Table of density and mean nearest-neighbour distance for crystals with the zinc-blende structure

The following table collects the calculated density and mean nearest-neighbour distance of 9 crystals with the zinc-blende structure. The calculations were carried out in CP2K at the PBEsol level. The mean atomic mass given in the table is not a result of the calculations but follows directly from the chemical formula.

```
crystal  density (g/cm³)  mean atomic mass (u)  mean nearest-neighbour distance (Å)
CdO                6.505                  64.2                                2.200
PbTe               5.745                 167.4                                3.156
RuSi               5.800                  64.6                                2.290
CuO                5.856                  39.8                                1.942
CdTe               5.715                 120.0                                2.829
ZnSe               5.266                  72.2                                2.454
InSb               5.509                 118.3                                2.850
CdSe               5.561                  95.7                                2.648
HgSe               7.862                 139.8                                2.677
```

The mean atomic mass and the mean nearest-neighbour distance tend to rise together across the table. Of HgSe and InSb, it is HgSe that has the higher mean atomic mass (139.8 u, against 118.3 u for InSb). Its mean nearest-neighbour distance, however, is smaller: 2.677 Å against 2.850 Å. With respect to the mean nearest-neighbour distance, the extremes are PbTe at 3.156 Å and CuO at 1.942 Å. Descending the group in the series ZnSe 2.454 Å, CdSe 2.648 Å, HgSe 2.677 Å, the mean nearest-neighbour distance grows from each member to the next.